### Computed values of mean nearest-neighbour distance and density for crystals of space group P3m1

For 8 crystals of space group P3m1, the mean nearest-neighbour distance and density given below were calculated with PBEsol, using VASP. The mean atomic mass is not a result of the calculations. It follows from the chemical formula. Some of the crystals considered exist only on paper, and calculations of this type do not show whether all of them can be produced.

| crystal | mean nearest-neighbour distance (Å) | density (g/cm³) | mean atomic mass (u) |
|---|---|---|---|
| TaNb4CrN6 | 2.175 | 9.3 | 57.4 |
| Cd2AsI | 2.761 | 6.3 | 106.7 |
| HfTa2NbN4 | 2.191 | 13.4 | 86.2 |
| Al3NiAg | 2.473 | 5.4 | 49.5 |
| NiPtRh2 | 2.585 | 14.3 | 114.9 |
| Al2CoAg | 2.581 | 6.3 | 55.2 |
| GaIn4As3N8 | 2.043 | 6.2 | 54.1 |
| Si4GeC | 2.139 | 3.2 | 32.8 |

The mean nearest-neighbour distance is largest for Cd2AsI, at 2.761 Å, and smallest for GaIn4As3N8, at 2.043 Å. In general, the mean atomic mass is higher where the mean nearest-neighbour distance is larger. Al3NiAg departs from this tendency: its mean nearest-neighbour distance is larger than that of TaNb4CrN6 (2.473 Å against 2.175 Å), yet its mean atomic mass is lower (49.5 u against 57.4 u). NiPtRh2 and Al2CoAg differ little in mean nearest-neighbour distance, 2.585 Å compared with 2.581 Å, but considerably in mean atomic mass, 114.9 u compared with 55.2 u.